Results for crystals that contain ruthenium: elastic constant C33, Debye temperature, formation energy and longitudinal speed of sound

Below are 8 crystals that contain ruthenium with their elastic constant C33, Debye temperature, formation energy and longitudinal speed of sound. The values come from calculations with PET-MAD-S 1.6, run in UPET 0.3.1.

```
crystal,C33 (GPa),elastic Debye temperature (K),formation energy (eV/atom),longitudinal speed of sound (km/s)
AlCuRu2 (Heusler),257.86,424.8,-0.0607,5.857
RuSn2 (I4/mcm),152.71,288.1,-0.0875,4.341
ZnIrRuSn (P4mm),314.20,347.5,-0.0888,4.828
LaCd2Ru2B (P4/mmm),179.07,317.6,-0.1971,4.793
Nb2RuMo (P4/mmm),338.24,377.7,-0.2612,5.417
HfRuWC (P-6m2),472.30,379.0,-0.3034,5.203
TiRu2Mo (P4/mmm),288.68,370.5,-0.3155,5.426
Ta2NbRu3 (P4/mmm),233.01,256.5,-0.3291,4.432
```

The elastic constant C33 is highest for HfRuWC (472.30 GPa) and lowest for RuSn2 (152.71 GPa). Crystals with a higher Debye temperature mostly have a higher elastic constant C33 too.

Compare AlCuRu2 and ZnIrRuSn. The Debye temperature is higher for AlCuRu2 (424.8 K) than for ZnIrRuSn (347.5 K). The elastic constant C33 is lower for AlCuRu2 (257.86 GPa) than for ZnIrRuSn (314.20 GPa). Compare Nb2RuMo and HfRuWC. Their Debye temperature is almost equal (377.7 K and 379.0 K), but their elastic constant C33 is not (338.24 GPa and 472.30 GPa).